**Computed minimum direct gap and mean nearest-neighbour distance for crystals that contain phosphorus**

For 13 crystals that contain phosphorus, the minimum direct gap and mean nearest-neighbour distance were calculated with PBEsol using Quantum ESPRESSO 7.5, and the results are given in the following table. The mean atomic mass was determined from the chemical formula and not from the calculations.

| crystal | mean atomic mass (u) | minimum direct gap (eV) | mean nearest-neighbour distance (Å) |
|---|---|---|---|
| Mg2PN3 (Cmc2_1) | 20 | 4.332 | 1.785 |
| AlPO4 (P3_121) | 20 | 5.761 | 1.572 |
| AlPO4 (P2_1) | 20 | 5.572 | 1.566 |
| B2AsP (R3m) | 32 | 2.594 | 1.988 |
| Ca2PCl (R-3m) | 37 | 1.633 | 2.849 |
| AlB2As2P (P3m1) | 38 | 1.552 | 2.076 |
| AlGa3P3N (Pmm2) | 43 | 0.595 | 2.208 |
| Al4As3P (P-4m2) | 45 | 1.318 | 2.427 |
| Al7Sb2As2P3 (R3m) | 48 | 0.644 | 2.442 |
| Ga4InP5 (R3m) | 55 | 1.095 | 2.368 |
| Al6Sb5P (Pmm2) | 67 | 0.619 | 2.565 |
| GaInAsP (R3m) | 73 | 0.310 | 2.426 |
| Sr2PI (R-3m) | 83 | 1.536 | 3.112 |

On the whole, where the mean nearest-neighbour distance was larger, the mean atomic mass was higher too. This tendency did not hold for Ca2PCl and Ga4InP5. Although Ca2PCl had the larger mean nearest-neighbour distance (2.849 Å against 2.368 Å), its mean atomic mass of 37 u was lower than the 55 u of Ga4InP5. No crystal in the table exceeded Sr2PI in mean nearest-neighbour distance (3.112 Å), and none fell below AlPO4 (P2_1) (1.566 Å). The mean atomic mass of Al4As3P was 45 u and that of GaInAsP was 73 u, a clear difference, while their mean nearest-neighbour distance was nearly equal at 2.427 Å and 2.426 Å.